## Point defects in crystals that contain fluorine: outward shift of the neighbours, maximum shift of a host atom and defect formation energy

The table lists 9 point defects in crystals that contain fluorine with their outward shift of the neighbours, maximum shift of a host atom and defect formation energy. All values were calculated with SevenNet-0+D3(BJ) in SevenNet.

| crystal | crystal structure | defect | mean outward shift of neighbours (Å) | max. shift of a host atom (Å) | defect formation energy (eV) |
|---|---|---|---|---|---|
| CsF | rock salt | Cs vacancy, cell of 31 atoms | 0.156 | 0.157 | −1.49 |
| LiF | I4/mmm | Li vacancy, +0.5% biaxial strain in the (001) plane, cell of 31 atoms | 0.087 | 0.097 | 0.07 |
| Mg3ZnF8 | Pmmm | Zn-on-Mg antisite (site 2 of 3), cell of 36 atoms | 0.037 | 0.045 | 3.81 |
| SrZnSbF | P4/nmm | Sr vacancy, cell of 31 atoms | 0.270 | 0.270 | 3.88 |
| K2GeF6 | P-3m1 | F vacancy, cell of 26 atoms | 0.131 | 0.304 | 4.32 |
| CdPtF6 | R-3 | Cd vacancy, cell of 31 atoms | 0.024 | 0.059 | 5.75 |
| AlF3 | ReO3 type | F vacancy, cell of 31 atoms | 0.066 | 0.114 | 6.23 |
| Li2ZrF6 | P-31m | Li vacancy, cell of 26 atoms | 0.091 | 0.163 | 6.42 |
| CdF2 | fluorite | Cd vacancy, cell of 23 atoms | 0.193 | 0.193 | 7.30 |

The largest outward shift of the neighbours belongs to the Sr vacancy in SrZnSbF, with 0.270 Å. The smallest outward shift of the neighbours belongs to the Cd vacancy in CdPtF6, with 0.024 Å. On the whole, a crystal with a larger maximum shift of a host atom also has a larger outward shift of the neighbours. This is a tendency, not a law. The F vacancy in K2GeF6 is an exception. Its maximum shift of a host atom is larger than that of the Cd vacancy in CdF2 (0.304 Å against 0.193 Å). Yet its outward shift of the neighbours is smaller: 0.131 Å against 0.193 Å. Each defect carries no charge. The energies assume atoms are exchanged with the pure elements.